The values of volume per atom and formation energy shown here for 17 crystals of space group R3m were obtained from calculations with r2SCAN, run in the unnamed plane-wave code. The mean atomic mass depends only on the formula of a crystal and is therefore not part of the calculated results.

```
crystal	volume per atom (Å³)	formation energy (eV/atom)	mean atomic mass (u)
Si7GeC8	10.5	-0.264	22.8
ZrAlCN	11.0	-0.933	36.1
ZnS	19.6	-0.997	48.7
Al4As2PN	18.9	-0.588	37.8
TaSi7C8	10.8	-0.237	29.6
InBSbAs	21.8	0.106	80.6
Al2GaInBP5	19.7	-0.362	40.4
MgZn2Cd2Te5	32.3	-0.642	101.8
Al2O3	9.0	-3.204	20.4
AlGa4As2P3	21.3	-0.531	54.9
Au2PCl	22.4	-0.030	115.1
Ta3AlNi8	12.4	-0.273	86.6
Cd5TeSeS3	27.9	-0.731	86.5
In2SbP	30.3	-0.247	95.6
Rb2IBrO6	18.5	-0.876	47.4
Cu4Se3C4SN4	18.9	0.197	39.2
YSc2Ga2N5	11.2	-1.258	38.8
```

Of all the entries, MgZn2Cd2Te5 reaches the largest volume per atom and Al2O3 the smallest, with 32.3 Å³ and 9.0 Å³ respectively. There is a general tendency for a higher mean atomic mass to go with a larger volume per atom. A departure from this pattern is seen for Ta3AlNi8 and Al2GaInBP5. Their mean atomic masses are 86.6 u and 40.4 u, so Ta3AlNi8 has the higher mean atomic mass, but the volumes per atom are 12.4 Å³ and 19.7 Å³, so the volume per atom of Ta3AlNi8 is smaller.